# Crystals that contain tantalum and their shear modulus, density and Debye temperature

Listed here are 11 crystals that contain tantalum together with their shear modulus, density and Debye temperature. The calculations used MACE-MPA-0 as implemented in MACE 0.3.16.

| crystal | structure | shear modulus (GPa) | density (g/cm³) | elastic Debye temperature (K) |
|---|---|---|---|---|
| TiTaB2 | P4/mmm | 145.36 | 8.8 | 589.72 |
| NaTaO2 | P6_3/mmc | 106.80 | 8.9 | 513.99 |
| Ta3V3N4 | P4mm | 110.82 | 11.4 | 467.69 |
| YTaO4 | Cmmm | 75.10 | 6.8 | 463.66 |
| Ta3NbRh12 | Im-3m | 147.70 | 13.0 | 453.58 |
| Ta2NbVC2 | P3m1 | 110.49 | 11.0 | 444.98 |
| Ta2CuAgO6 | R32 | 74.14 | 8.8 | 424.58 |
| BaCaTa2O6 | Fm-3m | 67.83 | 7.8 | 413.31 |
| HfTaSi2 | P4/mmm | 72.14 | 9.7 | 345.78 |
| Hf2Ta3C5 | Cm | 49.66 | 13.0 | 285.87 |
| La3Y3TaNbS14 | P1 | 22.70 | 4.4 | 261.55 |

Of all entries, TiTaB2 has the highest Debye temperature (589.72 K) and La3Y3TaNbS14 the lowest (261.55 K). As a rule, the entries with a higher shear modulus are also those with a higher Debye temperature. The trend does not hold for Ta3NbRh12 and NaTaO2. Although the shear modulus of Ta3NbRh12 is higher (147.70 GPa versus 106.80 GPa), its Debye temperature is lower (453.58 K versus 513.99 K). Calculations of this kind do not show whether all of these crystals can be made, and some exist only on paper.